Overview of band gap, volume per atom and formation energy in crystals that contain oxygen

The table lists the band gap, volume per atom and formation energy of 8 crystals that contain oxygen, calculated with optB88-vdW in VASP. Unlike the other columns, the mean atomic mass comes directly from the formula, not from the calculations.

| crystal | structure | band gap (eV) | mean atomic mass (u) | volume per atom (Å³) | formation energy (eV/atom) |
|---|---|---|---|---|---|
| MgTiO3 | R3c | 3.326 | 24.0 | 10.347 | -3.285 |
| Ge3SnO8 | Immm | 0.951 | 38.7 | 10.363 | -1.826 |
| GeSn3O8 | Immm | 0.708 | 46.4 | 11.774 | -1.844 |
| Sr2GaSbO6 | P4/mmm | 0.261 | 46.3 | 12.703 | -2.470 |
| GaPb2SbO6 | P4/mmm | 0.493 | 70.2 | 12.880 | -1.591 |
| SrZnO2 | Cmcm | 2.103 | 46.2 | 14.043 | -2.385 |
| Hf2SO | P-6m2 | 0.000 | 101.3 | 14.568 | -2.000 |
| AuBiO2 | P4mm | 0.000 | 109.5 | 15.940 | -0.524 |

Where the band gap is larger, the mean atomic mass is usually lower. The tendency does not hold for GeSn3O8 and Sr2GaSbO6. With 0.708 eV against 0.261 eV, GeSn3O8 leads in band gap, while its mean atomic mass of 46.4 u is higher than the 46.3 u of Sr2GaSbO6.